Calculated density and band gap of crystals that contain fluorine

For 9 crystals that contain fluorine, the table lists density and band gap. These are calculated values, obtained with PBE in VASP.

```
crystal             density (g/cm³)  band gap (eV)
K2TlRuF6 (Fm-3m)                4.2           0.00
CaZnF4 (I4_1/a)                 3.8           5.10
Li3CuF6 (P2_1/c)                3.3           1.15
Li2Ag3F6 (C2/m)                 5.3           0.00
AlF3 (Cmcm)                     2.7           7.48
K2InCoF6 (Fm-3m)                3.8           0.00
InF3 (R-3c)                     4.4           3.97
Li2Au3F6 (C2/m)                 7.3           0.00
RbNaMg2F6 (P4/mmm)              3.4           6.42
```

In most cases a higher density goes with a smaller band gap, although there are exceptions. There are exceptions, such as InF3 compared with K2InCoF6. The density is higher for InF3, at 4.4 g/cm³ rather than 3.8 g/cm³, and yet the band gap is larger, at 3.97 eV rather than 0.00 eV.

The same happens with CaZnF4 and Li3CuF6. CaZnF4 has the higher density, at 3.8 g/cm³ compared with 3.3 g/cm³, and yet its band gap is larger, at 5.10 eV compared with 1.15 eV for Li3CuF6. The density ranges from 2.7 g/cm³ for AlF3 up to 7.3 g/cm³ for Li2Au3F6. If you take the 3 crystals that contain lithium, their mean density comes to 5.3 g/cm³, against 3.7 g/cm³ for the remainder.

Calculations of this kind can't tell us whether all of these crystals can actually be made, and some of them exist only on paper.